# Exercise: substitution energy and density of states near the Fermi level for a set of point defects in crystals that contain hafnium

The substitution energy and density of states near the Fermi level of 10 point defects in crystals that contain hafnium appear in the table that follows. They come from calculations with PBE, carried out in GPAW.

```
crystal     crystal structure                                                             defect  substitution energy (eV)  DOS within 0.4 eV of the Fermi level (states/eV per atom)
ZrHf3C4                  R-3m                                         Nb-doped, cell of 32 atoms                     0.516                                                       0.16
HfTiC2                   R-3m                                         Nb-doped, cell of 28 atoms                     0.015                                                       0.17
HfMnBe24                 C2/m                                         Ge-doped, cell of 26 atoms                     0.894                                                       0.19
HfOs                     R-3m  Nb-doped, +2% biaxial strain in the (111) plane, cell of 32 atoms                     1.077                                                       0.22
HfTiCN                 P4/mmm                                          W-doped, cell of 32 atoms                     2.352                                                       0.31
HfWN2                   P-6m2                                          C-doped, cell of 36 atoms                     0.316                                                       0.32
Hf4AlInC2               P-6m2                                         Zn-doped, cell of 32 atoms                     0.711                                                       0.34
ZrHf2TiSi4                 Pm                                         As-doped, cell of 32 atoms                     0.417                                                       0.34
ZrHfTi2Si8                 Cm                                         As-doped, cell of 24 atoms                     0.645                                                       0.34
Hf5Si3N              P6_3/mcm                                         Ti-doped, cell of 36 atoms                    -0.333                                                       0.38
```

Setting the substitution energy against the density of states near the Fermi level, we find no consistent pattern in these crystals. Of all the crystals listed, Ti-doped Hf5Si3N has the highest density of states near the Fermi level (0.38 states/eV per atom) and Nb-doped ZrHf3C4 the lowest (0.16 states/eV per atom). All defects are taken as neutral, with energies referred to atoms exchanged with the pure elements.